This table collects calculated values for 7 crystals that contain cadmium. The properties shown are mean nearest-neighbour distance, elastic constant C13, elastic constant C12 and elastic constant C33, and every value comes from r2SCAN calculations in VASP.

```
crystal             mean nearest-neighbour distance (Å)  C13 (GPa)  C12 (GPa)  C33 (GPa)
SrCd2Bi2 (P-3m1)                                  3.070      21.55         27         58
Be4CdSe3S2 (I-4m2)                                2.229      57.66         28        134
Mg4CdSe3S2 (I-4m2)                                2.515      47.89         32         65
InCdAsTe (R3m)                                    2.686      29.43         33         89
CdPbAs2 (I-42d)                                   2.677      40.19         41         67
Cd2HgTeS2 (P3m1)                                  2.601      36.23         42         82
CdGeAs2 (I-42d)                                   2.498      48.69         46         81
```

Comparing any two crystals in the table, the one with the larger mean nearest-neighbour distance will usually have the lower elastic constant C13. This is a general pattern rather than a rule without exceptions. We can see an exception when we compare CdPbAs2 with Cd2HgTeS2. CdPbAs2 has the larger mean nearest-neighbour distance (2.677 Å against 2.601 Å), and yet its elastic constant C13 of 40.19 GPa is higher than the 36.23 GPa of Cd2HgTeS2. Among these crystals, the mean nearest-neighbour distance is largest for SrCd2Bi2, where it reaches 3.070 Å. It is smallest for Be4CdSe3S2, at 2.229 Å.